**Calculated mean nearest-neighbour distance, band gap and density of states near the Fermi level of crystals that contain yttrium**

With SIESTA, the mean nearest-neighbour distance, band gap and density of states near the Fermi level were computed at the WC level for 16 crystals that contain yttrium, which are collected in the following table. The mean atomic mass listed in the table follows from the formula of each crystal rather than from the computed results.

```json
[
  {"crystal": "YMg2 (P6_3/mmc)", "mean nearest-neighbour distance (Å)": 3.248, "mean atomic mass (u)": 46, "band gap (eV)": 0.0, "DOS within 0.2 eV of the Fermi level (states/eV per atom)": 0.949},
  {"crystal": "YTl (CsCl type)", "mean nearest-neighbour distance (Å)": 3.244, "mean atomic mass (u)": 147, "band gap (eV)": 0.0, "DOS within 0.2 eV of the Fermi level (states/eV per atom)": 0.671},
  {"crystal": "YHg (CsCl type)", "mean nearest-neighbour distance (Å)": 3.150, "mean atomic mass (u)": 145, "band gap (eV)": 0.0, "DOS within 0.2 eV of the Fermi level (states/eV per atom)": 1.071},
  {"crystal": "YZn (CsCl type)", "mean nearest-neighbour distance (Å)": 3.042, "mean atomic mass (u)": 77, "band gap (eV)": 0.0, "DOS within 0.2 eV of the Fermi level (states/eV per atom)": 1.143},
  {"crystal": "YAl2 (cubic Laves)", "mean nearest-neighbour distance (Å)": 2.920, "mean atomic mass (u)": 48, "band gap (eV)": 0.0, "DOS within 0.2 eV of the Fermi level (states/eV per atom)": 0.641},
  {"crystal": "KYHf2Te6 (Amm2)", "mean nearest-neighbour distance (Å)": 2.913, "mean atomic mass (u)": 125, "band gap (eV)": 0.0, "DOS within 0.2 eV of the Fermi level (states/eV per atom)": 0.211},
  {"crystal": "YPd3 (Cu3Au type)", "mean nearest-neighbour distance (Å)": 2.874, "mean atomic mass (u)": 102, "band gap (eV)": 0.0, "DOS within 0.2 eV of the Fermi level (states/eV per atom)": 0.513},
  {"crystal": "YInPt (P-62m)", "mean nearest-neighbour distance (Å)": 2.860, "mean atomic mass (u)": 133, "band gap (eV)": 0.0, "DOS within 0.2 eV of the Fermi level (states/eV per atom)": 0.666},
  {"crystal": "Y4Se3 (R-3m)", "mean nearest-neighbour distance (Å)": 2.840, "mean atomic mass (u)": 85, "band gap (eV)": 0.0, "DOS within 0.2 eV of the Fermi level (states/eV per atom)": 0.580},
  {"crystal": "YRu2Ge2 (I4/mmm)", "mean nearest-neighbour distance (Å)": 2.592, "mean atomic mass (u)": 87, "band gap (eV)": 0.0, "DOS within 0.2 eV of the Fermi level (states/eV per atom)": 0.578},
  {"crystal": "YPt2Si2 (P4/nmm)", "mean nearest-neighbour distance (Å)": 2.563, "mean atomic mass (u)": 107, "band gap (eV)": 0.0, "DOS within 0.2 eV of the Fermi level (states/eV per atom)": 0.491},
  {"crystal": "YRu2Si2 (I4/mmm)", "mean nearest-neighbour distance (Å)": 2.528, "mean atomic mass (u)": 69, "band gap (eV)": 0.0, "DOS within 0.2 eV of the Fermi level (states/eV per atom)": 0.534},
  {"crystal": "YRu2P2 (I4/mmm)", "mean nearest-neighbour distance (Å)": 2.492, "mean atomic mass (u)": 71, "band gap (eV)": 0.0, "DOS within 0.2 eV of the Fermi level (states/eV per atom)": 0.376},
  {"crystal": "YB2 (P6/mmm)", "mean nearest-neighbour distance (Å)": 2.162, "mean atomic mass (u)": 37, "band gap (eV)": 0.0, "DOS within 0.2 eV of the Fermi level (states/eV per atom)": 0.319},
  {"crystal": "YB6 (Pm-3m)", "mean nearest-neighbour distance (Å)": 1.820, "mean atomic mass (u)": 22, "band gap (eV)": 0.0, "DOS within 0.2 eV of the Fermi level (states/eV per atom)": 0.122},
  {"crystal": "YC2 (I4/mmm)", "mean nearest-neighbour distance (Å)": 1.695, "mean atomic mass (u)": 38, "band gap (eV)": 0.0, "DOS within 0.2 eV of the Fermi level (states/eV per atom)": 0.255}
]
```

Crystals with a higher density of states near the Fermi level tend to have a larger mean nearest-neighbour distance as well. An exception to this tendency is YRu2Si2: its density of states near the Fermi level is higher than that of KYHf2Te6 (0.534 states/eV per atom against 0.211 states/eV per atom), yet its mean nearest-neighbour distance is smaller (2.528 Å against 2.913 Å). Among the listed crystals, the mean nearest-neighbour distance of YMg2 is largest and that of YC2 is smallest, with 3.248 Å and 1.695 Å respectively.